The numbers below are calculated, not measured: mean nearest-neighbour distance and ionisation energy for 13 films that contain arsenic, obtained with PBE in VASP.

\begin{tabular}{lrrrr}
\hline
crystal & crystal structure & film & mean nearest-neighbour distance (Å) & ionisation energy (eV) \\
\hline
B3AsN2(100) & Imm2 & 5.7 Å & 1.5347 & 5.81 \\
B2AsN(010) & C2/m & 5.3 Å & 1.5740 & 5.25 \\
AlGa3As2P2(010) & Cm & 9.9 Å & 2.3910 & 5.20 \\
Al5As3P2(11-20) & R3m & 6.0 Å & 2.3987 & 5.42 \\
Al5GaAs4P2(010) & Cm & 18.0 Å & 2.4121 & 5.29 \\
Al3In2As3P2(11-20) & R3m & 4.1 Å & 2.4143 & 5.56 \\
Al3As2P(100) & I-4m2 & 6.0 Å & 2.4161 & 5.42 \\
GaIn2As2P(100) & I-4m2 & 4.2 Å & 2.4904 & 5.13 \\
Al2In3As4P(11-20) & R3m & 4.2 Å & 2.4937 & 5.37 \\
AlGaInAs3(11-20) & P3m1 & 8.3 Å & 2.4992 & 5.08 \\
Al2SbAs(11-20) & P3m1 & 6.3 Å & 2.5151 & 5.09 \\
GaIn2SbAs2(11-20) & P3m1 & 6.6 Å & 2.6163 & 4.88 \\
LiCdAs(110) & half-Heusler & 4.5 Å & 2.6645 & 4.31 \\
\hline
\end{tabular}

There is a general tendency for the ionisation energy to be lower when the mean nearest-neighbour distance is larger, but it is a tendency, not a strict rule. Al3In2As3P2(11-20) and B2AsN(010) go against the trend. The mean nearest-neighbour distance is larger for Al3In2As3P2(11-20) (2.4143 Å versus 1.5740 Å), but the ionisation energy of Al3In2As3P2(11-20) (5.56 eV) is higher than that of B2AsN(010) (5.25 eV). A further case is Al3As2P(100) against AlGa3As2P2(010). With 2.4161 Å against 2.3910 Å, Al3As2P(100) has the larger mean nearest-neighbour distance, but its ionisation energy is higher: 5.42 eV against 5.20 eV.